For 17 crystals of two elements I calculated the formation energy and volume per atom with PET-MAD-S 1.6, using UPET 0.3.1, and collected the results below.

| crystal | structure | formation energy (eV/atom) | volume per atom (Å³) |
|---|---|---|---|
| BaS2 | Cmmm | −1.6670 | 30.01 |
| AuSn4 | I4_1/a | 0.0683 | 26.06 |
| CdAs2 | I4_122 | −0.1367 | 25.57 |
| Hg2Ge | antifluorite | 0.3272 | 24.85 |
| LiBi | P4/mmm | −0.4127 | 23.82 |
| InCd | Cmmm | 0.0204 | 23.81 |
| Si7Sn | Cmm2 | 0.1788 | 23.02 |
| NbSn2 | Fddd | −0.1101 | 22.44 |
| Si3Ge5 | Pmm2 | 0.0059 | 21.76 |
| LiIn | CsCl type | −0.3409 | 19.12 |
| AlAg8 | I4/mmm | −0.0007 | 17.15 |
| Si3C | P-3m1 | 0.8760 | 16.62 |
| Pt3Rh | Cu3Au type | −0.0427 | 14.97 |
| IrRu | P-3m1 | −0.0299 | 13.95 |
| Cu2Pt | C2/m | −0.1530 | 12.95 |
| SnC7 | R3 | 1.4713 | 7.89 |
| Be2C | antifluorite | −0.3179 | 6.75 |

There is no clear trend linking volume per atom to formation energy among these crystals. The volume per atom runs from 6.75 Å³ for Be2C up to 30.01 Å³ for BaS2. 3 of the crystals contain carbon. Their volume per atom averages 10.42 Å³, while the others come to 21.39 Å³.